Crystals of space group I-4m2: elastic constant C12, shear modulus and transverse speed of sound

For 15 crystals of space group I-4m2, the elastic constant C12, shear modulus and transverse speed of sound were calculated with MACE-MPA-0, using MACE 0.3.16. The results are collected in the table that follows.

```
crystal	C12 (GPa)	shear modulus (GPa)	transverse speed of sound (km/s)
In3SbN2	55.09	10	1.23
CdHg4S5	27.55	15	1.50
SrTaNiAs2	58.12	24	1.79
Ga2AgAsSe2	23.62	18	1.83
In5SbAs4	24.38	19	1.90
AlIn2Sb3	19.12	19	1.94
NiPtSi	140.83	51	2.14
AlCu2Pt	122.26	52	2.19
NbAl2Ir	162.58	54	2.45
CaZn2O3	66.02	26	2.45
Ga2InAs2P	26.20	31	2.50
Al3SbAs2	31.06	30	2.76
TaNbAl2O8	115.35	65	3.37
LuTaSi2O8	70.57	99	3.82
TiSiO4	147.23	88	4.84
```

Read row by row, the table suggests that the shear modulus mostly follows the transverse speed of sound upward. One departure from the rule concerns Al3SbAs2 and AlCu2Pt. Although Al3SbAs2 has the higher transverse speed of sound (2.76 km/s, compared with 2.19 km/s), its shear modulus of 30 GPa is lower than the 52 GPa of AlCu2Pt. The highest transverse speed of sound in the table belongs to TiSiO4 (4.84 km/s), the lowest to In3SbN2 (1.23 km/s). Separating out the 4 crystals that contain oxygen gives an average transverse speed of sound of 3.62 km/s for this group and 2.02 km/s for all others.